Below are effective hole mass and band gap for 13 crystals of space group C2/m that contain sulfur. They come from calculations with PBE+D3(BJ), carried out in GPAW 26.7.0. The mean atomic mass is fixed by the formula and is not an output of the calculations.

<table>
<tr><th>crystal</th><th>mean atomic mass (u)</th><th>hole mass (mₑ)</th><th>band gap (eV)</th></tr>
<tr><td>NbS2Cl2</td><td>45.6</td><td>2.118</td><td>1.319</td></tr>
<tr><td>NbSeSBr2</td><td>72.7</td><td>1.783</td><td>0.861</td></tr>
<tr><td>Zn3Bi2S2Cl8</td><td>64.1</td><td>1.553</td><td>2.664</td></tr>
<tr><td>ZrPtS4</td><td>69.1</td><td>0.886</td><td>0.400</td></tr>
<tr><td>WMoS4</td><td>68.0</td><td>0.690</td><td>0.801</td></tr>
<tr><td>ZrHf4S10</td><td>75.1</td><td>0.652</td><td>0.787</td></tr>
<tr><td>Hf2SnS6</td><td>74.2</td><td>0.649</td><td>0.680</td></tr>
<tr><td>ZrHf3S8</td><td>73.6</td><td>0.646</td><td>0.765</td></tr>
<tr><td>Zr2Hf3S10</td><td>69.2</td><td>0.641</td><td>0.725</td></tr>
<tr><td>ZrHf2S6</td><td>71.2</td><td>0.636</td><td>0.758</td></tr>
<tr><td>Hf4TiS10</td><td>72.2</td><td>0.591</td><td>0.402</td></tr>
<tr><td>Zr3Se2S4</td><td>62.2</td><td>0.560</td><td>0.453</td></tr>
<tr><td>ZrSn3Se2S6</td><td>66.5</td><td>0.376</td><td>0.335</td></tr>
</table>

Of all entries, Zn3Bi2S2Cl8 shows the largest band gap (2.664 eV) and ZrSn3Se2S6 the smallest (0.335 eV). Broadly, a larger band gap comes with a larger effective hole mass in this table, although the pattern is not strict. The tendency does not hold for ZrHf2S6 and ZrPtS4. Although ZrHf2S6 has the larger band gap, 0.758 eV compared with 0.400 eV, its effective hole mass of 0.636 mₑ is smaller than the 0.886 mₑ of ZrPtS4.